## Crystals of space group P-6m2 and their shear modulus and minimum optical phonon frequency

This section treats 7 crystals of space group P-6m2. The table gives their shear modulus and minimum optical phonon frequency, each computed with PET-OMat-S in UPET.

| crystal | shear modulus (GPa) | min. optical phonon at Γ (cm⁻¹) |
|---|---|---|
| Al7Ag | 10.35 | 12.6 |
| RbBa2PCl2 | 9.90 | 29.4 |
| NbW2C3 | 74.38 | 76.8 |
| NiRh5 | 83.72 | 59.2 |
| Ta2Nb3P5 | 119.27 | 82.8 |
| Cr4AlPbC2 | 45.15 | 57.9 |
| Ta2NbC3 | 61.49 | 80.2 |

A higher minimum optical phonon frequency tends to go with a higher shear modulus in this table. One exception concerns Ta2NbC3 and NiRh5: Ta2NbC3 has the higher minimum optical phonon frequency, 80.2 cm⁻¹ compared with 59.2 cm⁻¹, but its shear modulus, 61.49 GPa, is lower than the 83.72 GPa of NiRh5. Averaged over the 3 crystals that contain niobium, the shear modulus is 85.05 GPa. For the rest of the table it is 37.28 GPa.